The table lists 20 sheets that contain bismuth with their layer spacing, energy above the bulk and mean nearest-neighbour distance. All values come from PET-OMat-S+D3(BJ) calculations run in UPET 0.3.1.

```
crystal          form  layer spacing (Å)  energy above the bulk (J/m²)  mean nearest-neighbour distance (Å)
Bi5SbTe9     2 layers             10.186                         0.404                               3.0722
Bi4Sb2Te9    2 layers             10.182                         0.402                               3.0538
BiSb3Te6     2 layers             10.131                         0.391                               3.0231
BiSb7Te12    2 layers             10.106                         0.390                               3.0215
Bi5SbTe8Se   2 layers             10.095                         0.415                               3.0565
Bi4Te5Se     2 layers             10.069                         0.419                               3.0700
Bi2Sb2Te5Se  3 layers             10.024                         0.403                               3.0290
BiSb5Te6Se3  2 layers              9.941                         0.398                               2.9803
BiSb3Te3Se3  2 layers              9.809                         0.395                               2.9194
Bi2Te2S      2 layers              9.784                         0.371                               3.0031
In2BiSbTe6   2 layers              9.754                         0.444                               2.9717
Bi4TeSe5     2 layers              9.701                         0.352                               2.9170
Bi2Se3       3 layers              9.521                         0.364                               2.9030
BiSbSe3      2 layers              9.489                         0.380                               2.8599
InBiSe3      2 layers              9.367                         0.378                               2.7728
Bi2S3        2 layers              9.192                         0.323                               2.7775
YBi2SbS6     2 layers              9.111                         0.324                               2.6731
BiSbI6       2 layers              6.878                         0.212                               3.0414
BiSbSe2I2    2 layers              6.750                         0.445                               2.8504
VBiC2        3 layers              6.566                         0.691                               2.0149
```

The layer spacing and the mean nearest-neighbour distance tend to move together. A larger layer spacing usually comes with a larger mean nearest-neighbour distance. There can be exceptions. Not every pair follows this. For BiSb3Te3Se3, the layer spacing is 9.809 Å, above the 6.878 Å of BiSbI6. But the mean nearest-neighbour distance of BiSb3Te3Se3 is 2.9194 Å, which is smaller than the 3.0414 Å of BiSbI6. Bi5SbTe9 has the largest layer spacing here, 10.186 Å. VBiC2 has the smallest, 6.566 Å. Look at the 12 crystals that contain tellurium. On average their layer spacing is 9.982 Å. For the rest it is 8.359 Å.